The table below lists the electron affinity, ionisation energy and minimum direct gap of 9 films with (110) faces, as calculated with r2SCAN in GPAW. These calculations were based on structures that had earlier been relaxed with PBE.

| crystal | crystal structure | film | electron affinity (eV) | ionisation energy (eV) | minimum direct gap (eV) |
|---|---|---|---|---|---|
| InAs(110) | zinc blende | 13.1 Å | 4.3 | 5.1 | 0.77 |
| GaP(110) | zinc blende | 9.7 Å | 4.3 | 5.6 | 1.96 |
| SiSe2(110) | I-42d | 10.6 Å | 4.2 | 6.5 | 2.25 |
| GaAs(110) | zinc blende | 18.3 Å | 4.2 | 5.2 | 1.02 |
| In2SbP(110) | – | 8 Å, Sb at the surface | 3.6 | 4.5 | 0.93 |
| BeS(110) | zinc blende | 15.5 Å | 3.5 | 6.8 | 3.82 |
| SiGe(110) | zinc blende | 7.9 Å, H-capped | 3.2 | 4.7 | 1.50 |
| NaCl(110) | rock salt | 6.0 Å | 1.6 | 6.4 | 4.82 |
| CsI(110) | CsCl type | 16.5 Å | 1.1 | 5.2 | 4.06 |

A larger minimum direct gap was usually found in the crystals whose ionisation energy was higher. Compared with CsI(110), SiSe2(110) had a higher ionisation energy, 6.5 eV against 5.2 eV, and yet a smaller minimum direct gap, 2.25 eV against 4.06 eV, contrary to the tendency. The ionisation energy ranged from 4.5 eV for In2SbP(110) to 6.8 eV for BeS(110).